# Calculated elastic constant C13, mean nearest-neighbour distance and elastic constant C11 of crystals that contain selenium

Calculated values of elastic constant C13, mean nearest-neighbour distance and elastic constant C11 are tabulated for 13 crystals that contain selenium. The method is PET-OMAD-S+D3(BJ) and the program UPET.

```
crystal             C13 (GPa)  mean nearest-neighbour distance (Å)  C11 (GPa)
GaBiSeO6 (P312)            96                                 1.89     282.19
Cd6SeS5 (P-4m2)            58                                 2.51      89.09
ScAsTe2Se (R3m)            48                                 2.74      96.27
Zn5Te3Se2 (I-4m2)          48                                 2.50     100.49
Cd4SeS3 (P3m1)             47                                 2.51      83.69
Zn4SeS3 (P3m1)             47                                 2.31     123.45
MgZn2SeS2 (P3m1)           44                                 2.33     107.94
BiSbTeSe2 (R3m)            38                                 2.87      82.08
BiSb3Se6 (R3m)             38                                 2.82      82.13
Mo4TeSe3S4 (P3m1)          26                                 2.44     209.22
Al3GaTe2SeS (P3m1)         17                                 2.48      79.07
Al2SeS (P6_3mc)            15                                 2.37     100.87
Al2SeS (R3m)               12                                 2.37     104.17
```

BiSbTeSe2 has the largest mean nearest-neighbour distance in the table (2.87 Å) and GaBiSeO6 the smallest (1.89 Å). On the whole, the elastic constant C11 is lower where the mean nearest-neighbour distance is larger. The tendency does not hold for ScAsTe2Se and Al3GaTe2SeS. Although ScAsTe2Se has the larger mean nearest-neighbour distance of the two (2.74 Å, 2.48 Å), its elastic constant C11 of 96.27 GPa is higher than the 79.07 GPa of Al3GaTe2SeS. Likewise, Mo4TeSe3S4 and MgZn2SeS2 do not follow the pattern. Mo4TeSe3S4 has the larger mean nearest-neighbour distance, 2.44 Å against 2.33 Å. Its elastic constant C11, however, is higher than the one obtained for MgZn2SeS2: 209.22 GPa compared with 107.94 GPa.